Using GPAW, the volume per atom and density of 10 crystals that contain tungsten were calculated with PBEsol. The results are set out in the table below.

```
crystal              volume per atom (Å³)  density (g/cm³)
W2B (I4/mcm)                        12.13            17.27
RuW (Amm2)                          14.60            16.20
CoW (Pmma)                          12.73            15.84
TaW2Mo3 (Pm)                        15.78            14.67
Hf3WO8 (Cmmm)                       12.23             9.58
TiWMoSi6 (Fmm2)                     13.53             6.77
Ti2VWSe8 (Cmm2)                     21.14             6.30
Ti2Al12WMo (I4/mmm)                 15.13             4.80
ReWS6 (P4/mmm)                      24.57             4.75
Na2TlWF6 (Fm-3m)                    19.98             4.55
```

As a rule, though not always, the crystals whose volume per atom is larger are those whose density is lower. An exception is RuW: its volume per atom is larger than that of Hf3WO8 (14.60 Å³ against 12.23 Å³), yet its density is higher (16.20 g/cm³ against 9.58 g/cm³). Density is the mean atomic mass divided by the volume per atom. For RuW the volume per atom is larger than for Hf3WO8, but the mean atomic mass is 142.45 u against 70.61 u, and this heavier mass is why RuW ends up denser.